Results for films with (0001) faces: surface energy and mean nearest-neighbour distance

For 16 films with (0001) faces, the surface energy and mean nearest-neighbour distance were calculated with PET-OMat-S using UPET. The results are given in the table below.

| crystal | crystal structure | film | surface energy (J/m²) | mean nearest-neighbour distance (Å) |
|---|---|---|---|---|
| AlGaO3(0001) | R-3 | 8.8 Å | 0.92 | 1.8736 |
| Gd2O3(0001) | P-3m1 | 11.9 Å | 0.70 | 2.3272 |
| Ce2O3(0001) | P-3m1 | 17.8 Å | 0.63 | 2.3847 |
| Rh3Si2(0001) | P-3m1 | 20.2 Å | 1.66 | 2.4127 |
| VSi2(0001) | P6_422 | 12.6 Å | 1.98 | 2.4729 |
| Ti3Se4(0001) | P6_3/m | 5.3 Å | 0.67 | 2.4769 |
| W4Mo(0001) | R-3m | 4.6 Å | 3.51 | 2.5099 |
| Ti(0001) | P6/mmm | 6.5 Å | 1.79 | 2.6630 |
| PdPt3Bi8(0001) | R-3 | 11.7 Å | 0.63 | 2.7737 |
| Al(0001) | P6_3/mmc | 16.6 Å | 0.73 | 2.8397 |
| Ag3Au(0001) | P6_3/mmc | 7.2 Å | 0.73 | 2.9248 |
| Li(0001) | hcp | 10.0 Å | 0.45 | 2.9612 |
| Te(0001) | P3_121 | 11.9 Å | 0.33 | 3.0920 |
| In3Cd(0001) | P6_3/mmc | 10.8 Å | 0.22 | 3.2896 |
| In(0001) | hcp | 10.5 Å | 0.25 | 3.3109 |
| Pb(0001) | hcp | 14.9 Å | 0.25 | 3.4832 |

The surface energy ranged from 0.22 J/m² for In3Cd(0001) to 3.51 J/m² for W4Mo(0001). The surface energy tended to be lower where the mean nearest-neighbour distance was larger, with some exceptions. Compared with Gd2O3(0001), W4Mo(0001) had a larger mean nearest-neighbour distance (2.5099 Å against 2.3272 Å) but a higher surface energy (3.51 J/m² against 0.70 J/m²), contrary to the trend. Ti(0001) and Ce2O3(0001) were also an exception: Ti(0001) had the larger mean nearest-neighbour distance (2.6630 Å against 2.3847 Å), yet its surface energy was higher than that of Ce2O3(0001) (1.79 J/m² against 0.63 J/m²).